Below are 12 crystals of space group P4/mmm. For each, the table gives Fermi velocity, mean nearest-neighbour distance and density of states near the Fermi level, calculated with PBEsol in GPAW.

| crystal | mean Fermi velocity (×10⁵ m/s) | mean nearest-neighbour distance (Å) | DOS within 0.2 eV of the Fermi level (states/eV per atom) |
|---|---|---|---|
| GaSnTe2 | 6.417 | 3.02 | 0.50 |
| Ga2FeCo | 2.672 | 2.48 | 0.74 |
| TiIrRu2 | 3.435 | 2.68 | 1.11 |
| VAl2Ge | 3.936 | 2.71 | 0.61 |
| CoSi | 3.938 | 2.40 | 0.55 |
| TaIr2W | 6.198 | 2.75 | 0.63 |
| Ti2CN | 6.119 | 2.13 | 0.31 |
| Li2TiAu | 2.976 | 2.64 | 0.72 |
| MgCdTe2 | 4.290 | 2.97 | 0.26 |
| NaSn | 9.929 | 3.18 | 0.45 |
| CsVO2 | 2.234 | 2.47 | 1.01 |
| Hg2TeSe | 6.907 | 2.92 | 0.53 |

Look at Fermi velocity and mean nearest-neighbour distance side by side. A higher Fermi velocity usually comes with a larger mean nearest-neighbour distance. Ti2CN goes against this. Its Fermi velocity is higher than that of TiIrRu2, 6.119 ×10⁵ m/s against 3.435 ×10⁵ m/s. Yet its mean nearest-neighbour distance is smaller: 2.13 Å against 2.68 Å. At the top of the range is NaSn, with the largest mean nearest-neighbour distance: 3.18 Å. At the bottom is Ti2CN, with 2.13 Å.